# Data for crystals of space group I4/mmm: Young's modulus and elastic constant C11

Listed below are the Young's modulus and elastic constant C11 of 15 crystals of space group I4/mmm. All values were obtained from calculations with PBE in CP2K.

```
crystal,Young's modulus (GPa),C11 (GPa)
Ba2HfTe4,44.2,76
YPd2Si2,141.7,196
Sc3In2N5,291.6,363
CoPt2Si6,118.4,229
CoPd2Si6,104.7,210
WGe2,310.7,305
SrGa2Pd2,42.0,86
Li2PdH4,32.9,83
Al2Co,162.4,170
Al2Fe,268.2,261
SrIn2Si2,33.4,62
Bi2TeO2,82.3,130
TaW2,315.4,451
YNi2Si2,183.8,235
GaPb4,20.1,55
```

For most entries, a higher elastic constant C11 is accompanied by a higher Young's modulus. This does not hold for CoPt2Si6 and Al2Co. The elastic constant C11 of CoPt2Si6 is higher (229 GPa against 170 GPa), but its Young's modulus is lower (118.4 GPa against 162.4 GPa). Of the crystals listed, TaW2 has the highest elastic constant C11, at 451 GPa, and GaPb4 the lowest, at 55 GPa.